### Calculated volume per atom, minimum direct gap and effective electron mass of crystals that contain tin

Calculations with PBEsol in VASP 6.6.1 supplied the volume per atom, minimum direct gap and effective electron mass shown below for 12 crystals that contain tin.

```json
[
  {"crystal": "Mg4ZrSnO8", "structure": "P2/m", "volume per atom (Å³)": 11.3, "minimum direct gap (eV)": 3.502, "electron mass (mₑ)": 0.41},
  {"crystal": "K2SiSnCO7", "structure": "P2_1/m", "volume per atom (Å³)": 15.5, "minimum direct gap (eV)": 3.320, "electron mass (mₑ)": 0.67},
  {"crystal": "ZrHfSn2O8", "structure": "P2", "volume per atom (Å³)": 12.0, "minimum direct gap (eV)": 3.068, "electron mass (mₑ)": 0.40},
  {"crystal": "Al2SnO5", "structure": "Pnma", "volume per atom (Å³)": 11.7, "minimum direct gap (eV)": 2.555, "electron mass (mₑ)": 0.35},
  {"crystal": "Zr2HfSnO8", "structure": "P-4m2", "volume per atom (Å³)": 11.2, "minimum direct gap (eV)": 2.532, "electron mass (mₑ)": 0.45},
  {"crystal": "ScTaSn2O6", "structure": "Fm-3m", "volume per atom (Å³)": 13.2, "minimum direct gap (eV)": 1.775, "electron mass (mₑ)": 0.24},
  {"crystal": "Sn2Pb4Bi2O13", "structure": "Imm2", "volume per atom (Å³)": 15.1, "minimum direct gap (eV)": 1.367, "electron mass (mₑ)": 0.46},
  {"crystal": "Cs2SnPbCl6", "structure": "P4/m", "volume per atom (Å³)": 33.7, "minimum direct gap (eV)": 1.317, "electron mass (mₑ)": 0.23},
  {"crystal": "Zn4SiSn3P8", "structure": "C2", "volume per atom (Å³)": 21.4, "minimum direct gap (eV)": 1.154, "electron mass (mₑ)": 0.31},
  {"crystal": "Na2CdSnSe3S", "structure": "Cm", "volume per atom (Å³)": 29.2, "minimum direct gap (eV)": 0.962, "electron mass (mₑ)": 0.18},
  {"crystal": "CdCo2SnO6", "structure": "R3", "volume per atom (Å³)": 10.5, "minimum direct gap (eV)": 0.701, "electron mass (mₑ)": 2.42},
  {"crystal": "Cd5SnSe4S2", "structure": "P3m1", "volume per atom (Å³)": 28.2, "minimum direct gap (eV)": 0.659, "electron mass (mₑ)": 0.14}
]
```

Crystals with a larger volume per atom tend to have a smaller effective electron mass, although the relation is not strict. Compared with Al2SnO5, K2SiSnCO7 has the larger volume per atom (15.5 Å³ against 11.7 Å³) and yet the larger effective electron mass (0.67 mₑ against 0.35 mₑ). Another exception concerns Sn2Pb4Bi2O13 and Mg4ZrSnO8. Of the two, Sn2Pb4Bi2O13 has the larger volume per atom, 15.1 Å³ as opposed to 11.3 Å³, whereas its effective electron mass is larger: 0.46 mₑ for Sn2Pb4Bi2O13 and 0.41 mₑ for Mg4ZrSnO8.